# Calculated substitution energy and gap between filled and empty levels of point defects in crystals that contain zirconium

For 13 point defects in crystals that contain zirconium, the substitution energy and gap between filled and empty levels given here were calculated with r2SCAN, using the unnamed plane-wave code.

```
crystal    crystal structure                             defect  substitution energy (eV)  gap between filled and empty levels (eV)
Ba2ZrO4               I4/mmm         Sr-doped, cell of 35 atoms                      0.09                                       3.6
ZrSiO4                I4_1/a          S-doped, cell of 24 atoms                      5.60                                       3.3
Li2ZrTeO6                 R3         Cu-doped, cell of 40 atoms                      3.52                                       1.3
ZrO2                  P2_1/c         Au-doped, cell of 24 atoms                     12.87                                       0.8
Zr2HfTiO8               C222          Y-doped, cell of 36 atoms                      2.76                                       0.7
ZrSeF2                P4/mmm         Ti-doped, cell of 32 atoms                      1.37                                       0.5
ScZrAgSe4               Imma         Lu-doped, cell of 28 atoms                     -0.27                                       0.5
LiZrAlPd               F-43m         Mg-doped, cell of 32 atoms                      0.96                                       0.0
ZrSiC2                P6_3mc         La-doped, cell of 32 atoms                      3.00                                       0.0
SrZrO3                  Pnma         Ta-doped, cell of 40 atoms                      2.61                                       0.0
ZrP2S6                P4_2/m          C-doped, cell of 36 atoms                      2.82                                       0.0
Zr3Hf2S10                  –  Cl-doped, sheet, cell of 30 atoms                     -0.19                                       0.0
BaZrO3                I4/mcm         Sb-doped, cell of 30 atoms                      7.78                                       0.0
```

No clear connection between the substitution energy and the gap between filled and empty levels can be seen among these crystals. Among the 7 crystals that contain oxygen, the substitution energy averages 5.03 eV, while the others average 1.28 eV. The substitution energy is highest for Au-doped ZrO2 and lowest for Lu-doped ScZrAgSe4, with values of 12.87 eV and -0.27 eV. These are neutral defects, and the energies assume that atoms are exchanged with the pure elements.